The table lists 10 crystals of space group R32 with their band gaps, calculated with PBE in VASP. Relaxation of the structures had been done with PBEsol in advance. Values of mean atomic mass follow directly from the chemical formula.

```
crystal	mean atomic mass (u)	band gap (eV)
Al3GaO6	25	4.9
ScAlO3	24	4.5
BaHfAl2O6	47	3.2
NaLiTa2O6	49	3.0
InFeO3	44	0.2
Ni3S2	48	0.0
Cr3Mo3Ge2	74	0.0
Cr6As5P	60	0.0
CaCeFe2O6	39	0.0
Cr3Mo3Pb2	107	0.0
```

Crystals with a larger band gap mostly have a lower mean atomic mass. NaLiTa2O6 and CaCeFe2O6 run against this. NaLiTa2O6 has the larger band gap (3.0 eV against 0.0 eV), but its mean atomic mass, 49 u, is higher than the 39 u of CaCeFe2O6. A mean band gap of 4.2 eV is found for the 3 crystals that contain aluminium, against 0.5 eV for the rest.